Worked example: the maximum shift of a host atom and outward shift of the neighbours of point defects in crystals that contain oxygen

Here we look at 18 point defects in crystals that contain oxygen. Their maximum shift of a host atom and outward shift of the neighbours, as listed below, are results of calculations with MACE-MPA-0, performed in MACE.

| crystal | crystal structure | defect | max. shift of a host atom (Å) | mean outward shift of neighbours (Å) |
|---|---|---|---|---|
| ZrHfO4 | Pmn2_1 | Zr-on-Hf antisite, cell of 24 atoms | 0.027 | 0.02 |
| LiHO | – | H vacancy, sheet, cell of 23 atoms | 0.119 | 0.12 |
| SrCaCu2O4 | P4/mmm | Cu vacancy, cell of 31 atoms | 0.129 | 0.13 |
| ScGaIn2O6 | R3 | In-on-Ga antisite, cell of 40 atoms | 0.158 | 0.12 |
| CaMgO4 | P2_1/c | Ca-on-Mg antisite, cell of 24 atoms | 0.172 | 0.16 |
| Al3GaO6 | R3 | Ga vacancy, cell of 39 atoms | 0.178 | 0.12 |
| Li2O | R-3m | Li vacancy, +1.6% biaxial strain in the (111) plane, cell of 23 atoms | 0.200 | 0.08 |
| BaSrTi2O6 | P4mm | O vacancy (site 2 of 4), cell of 29 atoms | 0.219 | 0.22 |
| Ba2CuO3 | Immm | Ba vacancy, cell of 29 atoms | 0.228 | 0.18 |
| ZrWBi2O8 | C2 | W-on-Bi antisite (site 2 of 2), cell of 24 atoms | 0.271 | −0.16 |
| Mg2ZnCdO4 | Pm | O vacancy (next to 3 Mg and 1 Zn), +0.8% biaxial strain in the (001) plane, cell of 31 atoms | 0.281 | 0.02 |
| AlInCdO4 | R3m | O vacancy (site 2 of 4), cell of 27 atoms | 0.331 | 0.33 |
| Mg3ZnO4 | Cmmm | O vacancy (next to 4 Mg and 2 Zn), cell of 31 atoms | 0.342 | −0.05 |
| Zn2AlGa3O8 | R-3m | O vacancy (next to 3 Ga and 1 Zn), cell of 27 atoms | 0.349 | −0.09 |
| CsRbOs4O12 | F-43m | O vacancy (site 2 of 2), cell of 35 atoms | 0.394 | 0.14 |
| Na2WO4 | spinel | Na-on-W antisite, cell of 56 atoms | 0.396 | 0.40 |
| Cu2O | R-3m | O vacancy, cell of 23 atoms | 0.415 | −0.26 |
| Ba2ZrNbO6 | Fm-3m | Zr-on-Ba antisite, cell of 30 atoms | 0.543 | −0.03 |

The outward shift of the neighbours ranges from −0.26 Å for the O vacancy in Cu2O to 0.40 Å for the Na-on-W antisite in Na2WO4. If we compare outward shift of the neighbours and maximum shift of a host atom, no consistent pattern emerges in this set.